## Crystals of space group Pmc2_1: maximum atomic spin moment and volume per atom

Each of the 6 crystals of space group Pmc2_1 in the table was calculated with r2SCAN in VASP 6.6.1, and the columns give the maximum atomic spin moment and volume per atom that came out.

```
crystal     max. spin moment of an atom (μB)  volume per atom (Å³)
MnFeH2O4                               3.991                  8.43
Mg3FeSi2O8                             3.658                 10.44
AlCoNO                                 2.587                 10.94
Al4FeOs                                1.501                 13.56
HfVO4                                  1.044                 17.83
TiVO4                                  1.025                 15.98
```

HfVO4 has the largest volume per atom in the table, at 17.83 Å³, and MnFeH2O4 has the smallest volume per atom, at 8.43 Å³. Most crystals with a larger volume per atom show a smaller maximum atomic spin moment, but this holds as a tendency rather than a rule. An example that breaks the trend is HfVO4, which has a larger volume per atom than TiVO4 (17.83 Å³ and 15.98 Å³) but a maximum atomic spin moment that is larger (1.044 μB and 1.025 μB).